Work function, density of states near the Fermi level and mean nearest-neighbour distance of films with (11-20) faces

The table lists 16 films with (11-20) faces with their work function, density of states near the Fermi level and mean nearest-neighbour distance. All values come from PBEsol calculations run in VASP.

| crystal | crystal structure | film | work function (eV) | DOS within 0.2 eV of the Fermi level (states/eV per atom) | mean nearest-neighbour distance (Å) |
|---|---|---|---|---|---|
| Lu(11-20) | hcp | 5.2 Å | 3.017 | 1.834 | 3.2228 |
| Zr2InC(11-20) | P6_3/mmc | 8.3 Å | 3.143 | 0.801 | 2.4069 |
| ScTaN2(11-20) | P6_3/mmc | 7.6 Å | 3.569 | 0.385 | 2.0911 |
| SrGaCu2(11-20) | R-3m | 8.5 Å | 3.609 | 0.680 | 2.5690 |
| TaMoN2(11-20) | P3m1 | 7.7 Å | 4.009 | 0.459 | 1.9874 |
| TaMoC2(11-20) | P-6m2 | 8.9 Å | 4.130 | 0.549 | 2.1097 |
| TaNbCN(11-20) | P3m1 | 9.0 Å | 4.246 | 0.573 | 2.1176 |
| MoN(11-20) | P6_3/mmc | 7.1 Å | 4.286 | 0.603 | 2.0871 |
| ZrTi2(11-20) | P-6m2 | 9.4 Å | 4.290 | 1.551 | 2.7395 |
| NaSnS2(11-20) | R-3m | 3.8 Å | 4.344 | 0.657 | 2.5272 |
| AlAg(11-20) | R-3m | 4.4 Å | 4.540 | 0.652 | 2.7644 |
| NaCu4S4(11-20) | P-3m1 | 5.6 Å | 4.668 | 0.324 | 2.2243 |
| TiW2(11-20) | CdI2 type | 8.9 Å | 4.699 | 1.065 | 2.6274 |
| MoP(11-20) | WC type | 4.8 Å | 4.798 | 0.403 | 2.3963 |
| SnGeSiC(11-20) | R3m | 5.6 Å | 4.833 | 0.440 | 2.0491 |
| FeCoPt(11-20) | P3m1 | 4.0 Å | 4.894 | 1.357 | 2.3961 |

In the table, FeCoPt(11-20) has the largest work function. That value is 4.894 eV. At the other end sits Lu(11-20), with 3.017 eV. Put the density of states near the Fermi level next to the work function. No clear pattern shows up in this set.